**Mean nearest-neighbour distance and Fermi velocity for a set of crystals that contain titanium: calculated values**

Listed below are 9 crystals that contain titanium together with their mean nearest-neighbour distance and Fermi velocity. Each value is the result of an AM05 calculation performed in VASP.

| crystal | structure | mean nearest-neighbour distance (Å) | mean Fermi velocity (×10⁵ m/s) |
|---|---|---|---|
| HfTi3 | Pmmm | 2.852 | 2.850 |
| Ti2ZnPd | P4/mmm | 2.695 | 2.701 |
| TiCo2Mo | Cmmm | 2.572 | 3.363 |
| TiFe | CsCl type | 2.523 | 4.554 |
| TiTaCN | R3m | 2.149 | 6.804 |
| TiWN2 | P4/mmm | 2.118 | 6.506 |
| TiWCN | R3m | 2.113 | 6.315 |
| Ti2CO | R-3m | 2.111 | 4.841 |
| TiMoCN | R3m | 2.107 | 5.320 |

At the two ends of the range in mean nearest-neighbour distance are TiMoCN, with 2.107 Å, and HfTi3, with 2.852 Å. Across the table, the mean nearest-neighbour distance tends to decrease as the Fermi velocity increases, though not in every case. Not every pair follows the trend, however. TiTaCN has a higher Fermi velocity than Ti2CO, with 6.804 ×10⁵ m/s compared with 4.841 ×10⁵ m/s, but its mean nearest-neighbour distance of 2.149 Å is larger than the 2.111 Å of Ti2CO. Another exception is found for TiWN2 and TiMoCN. Although TiWN2 has the higher Fermi velocity, at 6.506 ×10⁵ m/s against 5.320 ×10⁵ m/s, its mean nearest-neighbour distance of 2.118 Å is larger than the 2.107 Å obtained for TiMoCN.